Tabulated are calculated substitution energy and maximum gap near the Fermi level (PBEsol, SIESTA 5.4.2) for 13 germanium-doped crystals.

| crystal | crystal structure | defect | substitution energy (eV) | max. gap near the Fermi level (eV) |
|---|---|---|---|---|
| ScGa2InO6 | P-3m1 | Ge-doped, cell of 30 atoms | 1.9 | 1.815 |
| Al5InN6 | P3m1 | Ge-doped, cell of 48 atoms | 3.6 | 1.357 |
| Si3SnO8 | C2 | Ge-doped, cell of 24 atoms | 3.7 | 3.507 |
| AlGa2As3 | P3m1 | Ge-doped, cell of 24 atoms | 1.6 | 0.548 |
| AlPO4 | I-4 | Ge-doped, cell of 30 atoms | 5.7 | 3.068 |
| NaAlO2 | R-3m | Ge-doped, cell of 64 atoms | 5.8 | 3.752 |
| Ga5AsP4 | Cm | Ge-doped, cell of 30 atoms | 1.7 | 1.195 |
| ScAl2InN4 | R3m | Ge-doped, cell of 32 atoms | 0.8 | 0.723 |
| VBS4 | I-4 | Ge-doped, cell of 30 atoms | 1.5 | 0.608 |
| InGaZnO4 | R3m | Ge-doped, cell of 28 atoms | 1.7 | 1.087 |
| CdAs2O6 | P-31m | Ge-doped, cell of 27 atoms | 0.3 | 2.031 |
| Ga2HgTe4 | I-4 | Ge-doped, cell of 35 atoms | 1.1 | 0.595 |
| Si | diamond | Ge-doped, cell of 32 atoms | 0.0 | 0.466 |

The maximum gap near the Fermi level is largest for Ge-doped NaAlO2, at 3.752 eV, and smallest for Ge-doped Si, at 0.466 eV. Crystals with a larger maximum gap near the Fermi level mostly have a higher substitution energy as well. The trend does not hold for Ge-doped CdAs2O6 and Ge-doped AlGa2As3: with a larger maximum gap near the Fermi level (2.031 eV against 0.548 eV), Ge-doped CdAs2O6 has a lower substitution energy (0.3 eV against 1.6 eV). The mean maximum gap near the Fermi level is 2.543 eV for the 6 crystals that contain oxygen and 0.785 eV for all others.

The defects are neutral, and their energies refer to atoms exchanged with the pure elements.